# Record of volume per atom, formation energy and maximum atomic spin moment for crystals that contain barium

For 16 crystals that contain barium, the volume per atom, formation energy and maximum atomic spin moment were calculated with PBE+U using VASP 6.6.1. The results are tabulated below. Mean atomic masses were taken from the formulas, not from the calculations.

| crystal | volume per atom (Å³) | formation energy (eV/atom) | mean atomic mass (u) | max. spin moment of an atom (μB) |
|---|---|---|---|---|
| Ba3NiGe5O14 (P321) | 14.84 | -2.448 | 45.99 | 1.8 |
| Ba2FeAs2O8 (C2/m) | 18.19 | -2.389 | 46.80 | 3.8 |
| Ba3CrHgO6 (C2/c) | 16.41 | -2.392 | 69.14 | 2.1 |
| BaGd2FeSe5 (I4/mcm) | 25.65 | -1.761 | 100.28 | 6.9 |
| Ba2CaV2O8 (R-3m) | 15.63 | -2.988 | 41.89 | 0.0 |
| BaMn5O7 (P6_3mc) | 14.06 | -2.060 | 40.31 | 4.5 |
| Ba3NiRuO6 (C2/c) | 15.68 | -2.304 | 60.70 | 1.8 |
| BaFeBO4 (Cccm) | 17.10 | -2.651 | 38.28 | 4.2 |
| BaLa2MnO5 (I4/mcm) | 16.04 | -3.219 | 61.12 | 4.5 |
| Ba2Lu2Mn4O11 (Cmmm) | 12.53 | -2.754 | 53.70 | 3.9 |
| Ba2NiGe2O7 (P2_12_12) | 16.73 | -2.473 | 49.22 | 1.8 |
| Ba5Cr5O14 (C2/m) | 14.71 | -2.663 | 48.78 | 2.9 |
| BaCo2Ge2O7 (Cmcm) | 15.70 | -2.131 | 42.70 | 2.7 |
| BaCr2Sb2O7 (C2) | 18.85 | -2.081 | 49.74 | 2.9 |
| BaTi2FeF11 (I4/m) | 12.42 | -3.512 | 33.19 | 3.8 |
| Ba4La2Fe7O15 (Cmmm) | 14.92 | -2.379 | 52.07 | 4.1 |

In this table, knowing the formation energy of a crystal said little about its maximum atomic spin moment.